Calculations with r2SCAN in the unnamed code provided the formation energy and density of 10 crystals that contain boron, which are summarized in the table below.

```
crystal       structure  formation energy (eV/atom)  density (g/cm³)
InSiB          P6_3/mmc                      0.3402              4.9
SnB3               R-3m                      0.5558              5.2
Ga3BP2N2           P3m1                      0.1171              4.5
Cu2B2SeS3            C2                     -0.3882              4.6
ZrNb3B8          P6/mmm                     -0.8302              6.7
Sc4InBN6           P3m1                     -1.2068              4.0
Al2InB3Sb5As         P1                      0.1888              5.2
Ti2CrB2          P4/mbm                     -0.6564              5.3
SiB4               R-3m                      0.2764              2.5
WMoB8              Pmmm                     -0.1479              7.1
```

No clear connection between the formation energy and the density can be seen in these data. At the upper end of the density column stands WMoB8 with 7.1 g/cm³. At the lower end stands SiB4 with 2.5 g/cm³.